# Density of states near the Fermi level and change in volume per atom of point defects in crystals that contain oxygen

We collect here the density of states near the Fermi level and change in volume per atom of 13 point defects in crystals that contain oxygen. Each value was computed with r2SCAN using VASP.

| crystal | crystal structure | defect | DOS within 0.4 eV of the Fermi level (states/eV per atom) | change in volume (%) |
|---|---|---|---|---|
| Y3TiO6 | P-62m | 16.7% P | 0.00 | 10.82 |
| CsRbSb2O6 | Fm-3m | Sr-doped, cell of 40 atoms | 0.03 | 0.58 |
| HfTeO | P3m1 | 16.7% N | 0.12 | 1.68 |
| KSrNbPO6 | F-43m | Sc-doped, cell of 40 atoms | 0.26 | 0.20 |
| BaCuO2 | Cmcm | 12.5% N | 0.29 | 0.90 |
| KNb4O5F | P4/mmm | 10% B | 0.30 | 1.76 |
| CoPtO2 | R-3m | Ge-doped, cell of 28 atoms | 0.38 | 1.70 |
| RuWO4 | Cmmm | 25% P | 0.38 | 23.30 |
| Ti2O | CdI2 type | Mo-doped, cell of 27 atoms | 0.42 | 0.06 |
| AgO | P4_2/mmc | 12.5% N | 0.44 | −1.01 |
| Ca3InO | Pm-3m | 16.7% Na | 0.47 | −0.57 |
| CuO | P4_2/mmc | 6.25% N | 0.53 | −0.39 |
| CsOs2O6 | Fd-3m | Ba-doped, cell of 36 atoms | 0.55 | −1.15 |

Of the crystals listed, RuWO4 with 25% P has the largest change in volume per atom, at 23.30 %. The smallest change in volume per atom belongs to Ba-doped CsOs2O6, at −1.15 %. In most cases, a higher density of states near the Fermi level goes with a smaller change in volume per atom. A counterexample is found in RuWO4 with 25% P and Sr-doped CsRbSb2O6. With 0.38 states/eV per atom against 0.03 states/eV per atom, RuWO4 with 25% P has the higher density of states near the Fermi level. With 23.30 % against 0.58 %, its change in volume per atom is still larger than that of Sr-doped CsRbSb2O6. Ge-doped CoPtO2 likewise breaks the pattern relative to Sc-doped KSrNbPO6. It has the higher density of states near the Fermi level of the two, 0.38 states/eV per atom compared with 0.26 states/eV per atom. Its change in volume per atom is nonetheless larger, 1.70 % compared with 0.20 %.